For 10 crystals that contain tantalum we tabulate the elastic constant C44, elastic constant C33, density and elastic constant C13. These are computed results, obtained with MACE-MPA-0 using MACE 0.3.16.

\begin{tabular}{lrrrr}
\hline
crystal & C44 (GPa) & C33 (GPa) & density (g/cm³) & C13 (GPa) \\
\hline
TaTe4 (P4/mcc) & 22.5 & 67.84 & 7.71 & 14.24 \\
NaMg14Ta (P-6m2) & 17.4 & 77.95 & 2.51 & 20.08 \\
Li2TaOsO6 (R3) & 89.5 & 200.24 & 7.49 & 90.28 \\
TiTaCu2Ag (I4mm) & 69.0 & 145.17 & 10.05 & 106.00 \\
Sr2TaRuO6 (P4/mmm) & 56.6 & 226.59 & 6.92 & 106.94 \\
TaSiC2 (R3m) & 42.2 & 226.58 & 7.83 & 121.09 \\
TaCo3CuW (R3m) & 73.2 & 316.49 & 13.31 & 163.66 \\
ZrTa2B3 (P-3m1) & 180.5 & 376.96 & 10.42 & 167.97 \\
TaNbN (P4/nmm) & 49.1 & 495.37 & 12.11 & 227.67 \\
TaW4C5 (P-6m2) & 181.3 & 834.01 & 15.47 & 290.18 \\
\hline
\end{tabular}

- As a general trend, a crystal with a higher elastic constant C13 tends to have a higher density too.
- Compare Sr2TaRuO6 with TaTe4. The elastic constant C13 is 106.94 GPa for Sr2TaRuO6 and 14.24 GPa for TaTe4, so Sr2TaRuO6 has the higher elastic constant C13, but its density is lower: 6.92 g/cm³ against 7.71 g/cm³.
- For the density, the extremes are TaW4C5 (15.47 g/cm³) and NaMg14Ta (2.51 g/cm³), the former being the highest and the latter the lowest.